Summary: mean nearest-neighbour distance, formation energy, density and minimum direct gap of crystals that contain caesium

Using VASP 6.6.1 with PBE, I calculated the mean nearest-neighbour distance, formation energy, density and minimum direct gap of 12 crystals that contain caesium, and these are the values.

| crystal | mean nearest-neighbour distance (Å) | formation energy (eV/atom) | density (g/cm³) | minimum direct gap (eV) |
|---|---|---|---|---|
| CsScHf2O6 (Amm2) | 2.1126 | -3.062 | 7.21 | 3.68 |
| CsLuTi2O6 (P4/mmm) | 2.1064 | -2.809 | 6.73 | 1.73 |
| CsP4F13 (I-4) | 1.7561 | -2.400 | 2.46 | 4.77 |
| Cs2IF (R-3m) | 3.3505 | -2.083 | 4.08 | 3.58 |
| Cs2Na2Sb2O5 (Cm) | 2.1951 | -1.482 | 3.71 | 2.87 |
| CsPbICl2 (Pmmm) | 3.1647 | -1.384 | 4.20 | 2.92 |
| CsInCl2 (Cmcm) | 3.1708 | -1.380 | 3.49 | 1.98 |
| CsSnBr2Cl (P4/mmm) | 3.1197 | -1.370 | 3.77 | 0.68 |
| CsTlCl3 (Fm-3m) | 2.9530 | -1.350 | 4.05 | 1.56 |
| Cs2Cd2I3Cl3 (P-4m2) | 3.0364 | -1.242 | 4.33 | 0.75 |
| CsScPBr (R3m) | 2.9253 | -1.241 | 3.95 | 1.85 |
| Cs3KAg2As2 (Pm) | 3.1278 | -0.368 | 4.52 | 0.90 |

Crystals with a larger minimum direct gap mostly have a lower formation energy. CsPbICl2 and CsLuTi2O6 go against this. CsPbICl2 has the larger minimum direct gap of the two (2.92 eV against 1.73 eV), but its formation energy of -1.384 eV/atom is higher than the -2.809 eV/atom of CsLuTi2O6.